# Mean nearest-neighbour distance and density of states near the Fermi level of films that contain zirconium

For 7 films that contain zirconium, the table gives the mean nearest-neighbour distance and density of states near the Fermi level as calculated with PBE in Quantum ESPRESSO.

| crystal | crystal structure | film | mean nearest-neighbour distance (Å) | DOS within 0.2 eV of the Fermi level (states/eV per atom) |
|---|---|---|---|---|
| Zr2Hf3(001) | C2/m | 21.7 Å | 3.11 | 1.167 |
| ZrTe(001) | Pnma | 14.1 Å | 2.89 | 0.810 |
| Zr2Ir3Ru3(111) | – | 9 Å, Ru at the surface | 2.73 | 1.230 |
| ZrBrCl(100) | P4/nmm | 4.6 Å | 2.52 | 1.061 |
| Zr2HfN3(10-10) | – | 8 Å, Hf at the surface | 2.23 | 0.389 |
| ZrTiN2(11-20) | P-6m2 | 9.2 Å | 2.10 | 0.520 |
| Zr2Ti3N5(100) | C2/m | 13.5 Å | 2.08 | 0.419 |

For the density of states near the Fermi level, the extremes are Zr2Ir3Ru3(111) at 1.230 states/eV per atom and Zr2HfN3(10-10) at 0.389 states/eV per atom. On the whole, the density of states near the Fermi level is higher where the mean nearest-neighbour distance is larger. Zr2Hf3(001) goes against this tendency. Its mean nearest-neighbour distance is larger than that of Zr2Ir3Ru3(111) (3.11 Å against 2.73 Å), yet its density of states near the Fermi level, 1.167 states/eV per atom, is lower than the 1.230 states/eV per atom of Zr2Ir3Ru3(111). A mean density of states near the Fermi level of 0.443 states/eV per atom is found for the 3 crystals that contain nitrogen, and one of 1.067 states/eV per atom for the others.